### Table of change in volume per atom and distance to the site's neighbours for point defects in crystals that contain magnesium

Each row is one of 12 point defects in crystals that contain magnesium. The columns give the change in volume per atom and distance to the site's neighbours. These are calculated values, obtained with PET-OMAD-S in UPET.

| crystal | crystal structure | defect | change in volume (%) | mean distance to neighbours (Å) |
|---|---|---|---|---|
| Mg10InAs | Amm2 | 5% Cd | −0.60 | 3.114 |
| MgZnO2 | P3m1 | 5.56% F | 1.54 | 2.180 |
| Mg2Si | antifluorite | In-doped, cell of 24 atoms | 0.53 | 2.749 |
| MgPb7S8 | P2/m | 14.3% Ga | −4.99 | 2.613 |
| LaMg2 | cubic Laves | Cd-doped, cell of 24 atoms | −0.88 | 3.034 |
| Mg2AsI | P3m1 | 11.1% Te, −0.75% biaxial strain in the (0001) plane | −0.64 | 2.769 |
| MgHgS2 | Cm | Zn-doped, cell of 32 atoms | −0.98 | 2.338 |
| MgAl | P2/m | 5.56% Li | −0.56 | 3.063 |
| MgGaAu | P-62m | 16.7% In | 2.70 | 2.859 |
| Mg4CdAg5 | P4/mmm | 12.5% In | 0.81 | 2.877 |
| Mg5In | P-62m | Cd-doped, cell of 36 atoms | −0.53 | 3.129 |
| MgCu2GeTe4 | I-42m | 5% As | −1.33 | 2.415 |

In this table, the distance to the site's neighbours says little about the change in volume per atom. The largest change in volume per atom belongs to MgGaAu with 16.7% In (2.70 %). The smallest change in volume per atom belongs to MgPb7S8 with 14.3% Ga (−4.99 %).